# Results for mean nearest-neighbour distance, surface energy and density of states near the Fermi level of films that contain palladium

The table lists the mean nearest-neighbour distance, surface energy and density of states near the Fermi level of 15 films that contain palladium, as calculated with PBEsol in GPAW 26.7.0.

```
crystal	crystal structure	film	mean nearest-neighbour distance (Å)	surface energy (J/m²)	DOS within 0.2 eV of the Fermi level (states/eV per atom)
Lu2InPd2(100)	P4/mbm	11.4 Å	2.7954	1.5	0.55
SrPd2Ge2(100)	I4/mmm	4.4 Å	2.5665	1.0	0.69
FePd(10-10)	NiAs type	7.0 Å	2.5588	1.8	0.84
LaPd2Ge2(100)	I4/mmm	4.3 Å	2.5505	1.3	0.83
Al2Ga2PdGe(11-20)	R3m	4.3 Å	2.5308	0.9	0.38
Li2GaPd(110)	F-43m	6.4 Å	2.5242	1.0	0.51
CaPd2As2(100)	I4/mmm	4.3 Å	2.5119	0.8	0.38
CoPd(10-10)	NiAs type	6.9 Å	2.5053	1.8	1.18
PdPt5Ge3(010)	Amm2	17.6 Å	2.4885	1.6	0.27
PdGe(001)	Pnma	12.4 Å	2.4849	1.4	0.40
PdRuSiGe(100)	P2_1	9.6 Å	2.4643	1.6	0.40
PdSe2(100)	Pa-3	12.4 Å	2.4603	0.4	0.47
MnFeNiPd(110)	P4mm	3.8 Å	2.4289	2.1	0.90
FePdSi4(11-20)	R-3m	5.6 Å	2.2984	1.6	0.43
CoPdSiGe(001)	P2_1	4.7 Å	2.2927	1.3	0.79
```

Across these crystals, the mean nearest-neighbour distance gives no clear indication of the surface energy. The smallest mean nearest-neighbour distance was calculated for CoPdSiGe(001) and the largest for Lu2InPd2(100), with values of 2.2927 Å and 2.7954 Å respectively.